For 8 crystals of two elements, the table gives the elastic constant C11 and Debye temperature as obtained from revPBE+D3(BJ) calculations carried out with CP2K. The mean atomic mass is simply obtained from the formula, whereas the other values come from the calculations.

```
crystal             mean atomic mass (u)  C11 (GPa)  elastic Debye temperature (K)
CdTe (zinc blende)                   120      52.80                            152
AlSb (wurtzite)                       74     102.94                            287
GaAs (zinc blende)                    72     111.92                            345
ZnO (wurtzite)                        41     183.74                            374
LuB2 (P6/mmm)                         66     464.19                            646
AlN (wurtzite)                        20     392.86                            936
MgO (rock salt)                       20     308.00                            960
BN (wurtzite)                         12     970.87                           1936
```

- The elastic constant C11 ranges from 52.80 GPa for CdTe to 970.87 GPa for BN.
- The elastic constant C11 and the Debye temperature go roughly hand in hand: a higher elastic constant C11 usually comes with a higher Debye temperature.
- The trend does not hold for LuB2 and MgO. With 464.19 GPa, LuB2 has the higher elastic constant C11 (against 308.00 GPa for MgO), but its Debye temperature is lower: 646 K against 960 K.